Calculated maximum atomic spin moments of crystals that contain ruthenium

Listed below are the maximum atomic spin moments of 15 crystals that contain ruthenium. The numbers come from calculations with LDA as the method and SIESTA as the code. All calculations start from structures that were relaxed earlier with PBE. The mean atomic mass is given for reference and is obtained from the formula alone.

```json
[
  {"crystal": "FeRuBi2O6", "structure": "R3", "mean atomic mass (u)": 67, "max. spin moment of an atom (μB)": 3.645},
  {"crystal": "Fe4PdRu", "structure": "Cmme", "mean atomic mass (u)": 72, "max. spin moment of an atom (μB)": 2.753},
  {"crystal": "FeCo2Ni2Ru", "structure": "Pc", "mean atomic mass (u)": 65, "max. spin moment of an atom (μB)": 2.283},
  {"crystal": "CoNi2Ru", "structure": "Cmmm", "mean atomic mass (u)": 69, "max. spin moment of an atom (μB)": 1.654},
  {"crystal": "Co5Ru", "structure": "P-3m1", "mean atomic mass (u)": 66, "max. spin moment of an atom (μB)": 1.582},
  {"crystal": "BaRuO3", "structure": "cubic perovskite", "mean atomic mass (u)": 57, "max. spin moment of an atom (μB)": 1.025},
  {"crystal": "BaRu2PbO6", "structure": "Imm2", "mean atomic mass (u)": 64, "max. spin moment of an atom (μB)": 0.976},
  {"crystal": "SrRu2PbO6", "structure": "I-42m", "mean atomic mass (u)": 59, "max. spin moment of an atom (μB)": 0.954},
  {"crystal": "SrRu2PbO6", "structure": "P4mm", "mean atomic mass (u)": 59, "max. spin moment of an atom (μB)": 0.723},
  {"crystal": "Ru2PbAs2H2O10", "structure": "C2/m", "mean atomic mass (u)": 42, "max. spin moment of an atom (μB)": 0.676},
  {"crystal": "NbRuPb2O6", "structure": "P4/mmm", "mean atomic mass (u)": 70, "max. spin moment of an atom (μB)": 0.660},
  {"crystal": "Li4Co3RuO8", "structure": "R-3m", "mean atomic mass (u)": 27, "max. spin moment of an atom (μB)": 0.447},
  {"crystal": "Ru3O4", "structure": "Fd-3m", "mean atomic mass (u)": 52, "max. spin moment of an atom (μB)": 0.360},
  {"crystal": "MgRuO3", "structure": "R-3", "mean atomic mass (u)": 35, "max. spin moment of an atom (μB)": 0.253},
  {"crystal": "TiRuO4", "structure": "P2_1/c", "mean atomic mass (u)": 35, "max. spin moment of an atom (μB)": 0.013}
]
```

- In most pairs of crystals, the one with the higher mean atomic mass also has the larger maximum atomic spin moment.
- Compare NbRuPb2O6 with BaRuO3: although NbRuPb2O6 has the higher mean atomic mass, 70 u as opposed to 57 u, its maximum atomic spin moment (0.660 μB) is smaller than that of BaRuO3 (1.025 μB).
- Although FeRuBi2O6 (67 u) and Co5Ru (66 u) hardly differ in mean atomic mass, the maximum atomic spin moment is 3.645 μB for the first and 1.582 μB for the second.